### Crystals of space group Fmmm: formation energy and volume per atom

The table below lists the formation energy and volume per atom of 18 crystals of space group Fmmm, calculated with PBEsol in Quantum ESPRESSO.

```
crystal,formation energy (eV/atom),volume per atom (Å³)
Mn2Cr,0.0489,10.7
MnFe2Co2,0.0669,10.9
Fe3Co2,0.0270,11.0
Fe2Co,-0.0043,11.0
TaAlN2O,-0.9935,11.8
V2F,-0.9415,11.9
LaTaN2O,-2.0752,12.9
TaSb3O8F4,-1.7733,14.8
Ta3SbO8F4,-2.5508,14.9
WMo4,0.0015,15.4
Al3Mo2,-0.0038,15.5
W4Mo3,-0.0029,15.5
Nb2F,-0.9477,15.5
W2Mo,0.0001,15.6
Ta2F,-0.8374,15.7
TaMo2,-0.0883,16.0
Ta2W3,-0.0453,16.3
Cs2Pt3Se4,-0.6935,28.5
```

The formation energy does not follow the volume per atom in any clear way in this set. For the 4 entries that contain oxygen, the formation energy averages -1.8482 eV/atom. The remaining entries average -0.2443 eV/atom. Down one group (V2F -0.9415 eV/atom, Nb2F -0.9477 eV/atom, Ta2F -0.8374 eV/atom), the formation energy changes direction at least once. The formation energy ranges from -2.5508 eV/atom for Ta3SbO8F4 to 0.0669 eV/atom for MnFe2Co2.